## Computed substitution energy, density of states near the Fermi level and change in volume per atom for a set of point defects in crystals that contain germanium

The following table holds the substitution energy, density of states near the Fermi level and change in volume per atom of 9 point defects in crystals that contain germanium. The values come from calculations in VASP 6.6.1 with PBEsol.

| crystal | crystal structure | defect | substitution energy (eV) | DOS within 0.4 eV of the Fermi level (states/eV per atom) | change in volume (%) |
|---|---|---|---|---|---|
| Si6GeC5 | Pmm2 | Al-doped, cell of 48 atoms | 0.1 | 0.057 | 0.8 |
| Si4GeSn | Cm | P-doped, cell of 36 atoms | 0.1 | 0.116 | -0.2 |
| Si3GeSnC3 | P3m1 | Ga-doped, cell of 32 atoms | -0.4 | 0.152 | -0.4 |
| WSiGe | I4mm | Ga-doped, cell of 27 atoms | -0.1 | 0.213 | 0.0 |
| Pt2SiGe | Pmn2_1 | Al-doped, cell of 32 atoms | -1.2 | 0.250 | -0.4 |
| GeSb2Te4 | R-3m | Li-doped, cell of 28 atoms | -1.0 | 0.424 | -0.8 |
| Cu2GeO4 | I4_1/amd | Al-doped, cell of 28 atoms | -2.5 | 0.494 | -0.7 |
| PdIrGe | P4/nmm | Si-doped, cell of 24 atoms | -0.9 | 0.679 | -0.4 |
| Ta6SiGe | Pm-3 | Al-doped, cell of 32 atoms | 0.7 | 0.947 | 0.6 |

Crystals with a higher substitution energy tend to have a larger change in volume per atom. Compared with Ga-doped WSiGe, P-doped Si4GeSn has a higher substitution energy (0.1 eV against -0.1 eV) but a change in volume per atom that is smaller (-0.2 % against 0.0 %). This pair runs against the tendency. A mean change in volume per atom of 0.1 % is found for the 6 crystals that contain silicon, compared with -0.6 % for the rest. Each defect is neutral, and its energy assumes that atoms are exchanged with the pure elements.